Results for films that contain tantalum: density of states near the Fermi level and work function

This table holds density of states near the Fermi level and work function for 10 films that contain tantalum. The values come from PBEsol calculations run in PySCF.

| crystal | crystal structure | film | DOS within 0.2 eV of the Fermi level (states/eV per atom) | work function (eV) |
|---|---|---|---|---|
| HfTa2C3(110) | – | 9 Å, Hf at the surface | 0.365 | 3.417 |
| Ta2W(110) | – | 14 Å, W at the surface | 1.134 | 4.802 |
| Ta3Nb2C5(110) | – | 8 Å, Nb at the surface | 0.491 | 4.029 |
| TaWSi3Ge(010) | Amm2 | 9.2 Å | 0.540 | 4.573 |
| TaSiGe(001) | – | 8 Å, Ge at the surface | 0.537 | 3.987 |
| TaWSi(010) | – | 9 Å, Ta at the surface | 0.873 | 4.141 |
| TaMo(010) | Cmmm | 11.5 Å | 0.811 | 5.000 |
| Ti3Ta2(0001) | – | 12 Å, Ta at the surface | 1.602 | 5.264 |
| Ta2W3MoSi3(010) | – | 9 Å, Mo at the surface | 0.805 | 4.238 |
| ZrTaSi4(110) | – | 7 Å, Ta at the surface | 0.558 | 4.051 |

In most pairs, the crystal with the larger work function also has the higher density of states near the Fermi level. Compare TaWSi3Ge(010) with TaWSi(010). With 4.573 eV, TaWSi3Ge(010) has a larger work function than TaWSi(010) (4.141 eV), and still its density of states near the Fermi level of 0.540 states/eV per atom is lower than that of TaWSi(010), which is 0.873 states/eV per atom.